For 10 crystals of space group Cc, the band gaps were computed with CP2K 2026.2 using PBE. The values are collected in the table below. For the structures themselves, a prior relaxation with PBEsol was used. Only the mean atomic mass is independent of the calculations. It is obtained from the formula of each crystal.

```
crystal   band gap (eV)  mean atomic mass (u)
ZrSiN2O            3.40                 32.66
In3AsP2            0.31                 80.22
HfGe2N4            1.50                 54.25
TaNbB2             0.00                 73.87
TiSiN2O            2.46                 23.99
AlGaInN3           1.76                 42.26
Ge2SnN4            0.97                 45.71
Ga3P2N             1.09                 47.52
GaCuSeS            0.52                 61.08
HfSiN2O            3.85                 50.12
```

Of the crystals listed, HfSiN2O has the largest band gap, at 3.85 eV, and TaNbB2 the smallest, at 0.00 eV. Where the band gap is larger, the mean atomic mass is usually lower. The tendency is not without exceptions. Thus HfSiN2O has a larger band gap than AlGaInN3 (3.85 eV against 1.76 eV), yet its mean atomic mass is higher: 50.12 u compared with 42.26 u. Replacing one element by the next member below it in the same group, as in TiSiN2O 2.46 eV, ZrSiN2O 3.40 eV, HfSiN2O 3.85 eV, raises the band gap at every step. Averaged over the 3 crystals that contain silicon, the band gap is 3.24 eV, whereas the others average 0.88 eV. As a rule, PBE gives band gaps that are smaller than those found by measurement.